**Table of mean nearest-neighbour distance and surface energy for films with (100) faces**

We now look at 11 films with (100) faces. Their mean nearest-neighbour distance and surface energy, as given below, come from SevenNet-l3i5+D3(BJ) calculations carried out in SevenNet 0.13.0.

| crystal | crystal structure | film | mean nearest-neighbour distance (Å) | surface energy (J/m²) |
|---|---|---|---|---|
| Sr3SiO(100) | Pnma | 10.6 Å | 2.66 | 0.57 |
| LaClO(100) | P4/nmm | 4.1 Å | 2.51 | 0.61 |
| Ga2O3(100) | C2/m | 6.0 Å | 1.88 | 0.68 |
| NaZnP(100) | P4/nmm | 10.0 Å | 2.58 | 0.74 |
| GaInAsP(100) | Pmn2_1 | 6.2 Å | 2.42 | 0.82 |
| ScTaO4(100) | I-4m2 | 7.8 Å | 1.95 | 1.01 |
| BaTa2O6(100) | Pbam | 6.1 Å | 2.00 | 1.01 |
| LiBeP(100) | P4/nmm | 5.4 Å | 2.23 | 1.13 |
| HfO2(100) | Pca2_1 | 5.3 Å | 1.99 | 1.42 |
| Al2O3(100) | Pbcn | 7.1 Å | 1.83 | 1.73 |
| Mg4NiO5(100) | C2/m | 4.3 Å | 1.92 | 3.43 |

For the surface energy, the two extremes are Mg4NiO5(100), at 3.43 J/m², and Sr3SiO(100), at 0.57 J/m². There is a general tendency for the surface energy to be lower in crystals whose mean nearest-neighbour distance is larger. Compare LiBeP(100) with Ga2O3(100). Although the mean nearest-neighbour distance of LiBeP(100) (2.23 Å) is larger than that of Ga2O3(100) (1.88 Å), the surface energy of LiBeP(100) (1.13 J/m²) is higher than that of Ga2O3(100) (0.68 J/m²). ScTaO4(100) and Mg4NiO5(100) have nearly the same mean nearest-neighbour distance (1.95 Å and 1.92 Å), yet their values of surface energy differ clearly: 1.01 J/m² against 3.43 J/m².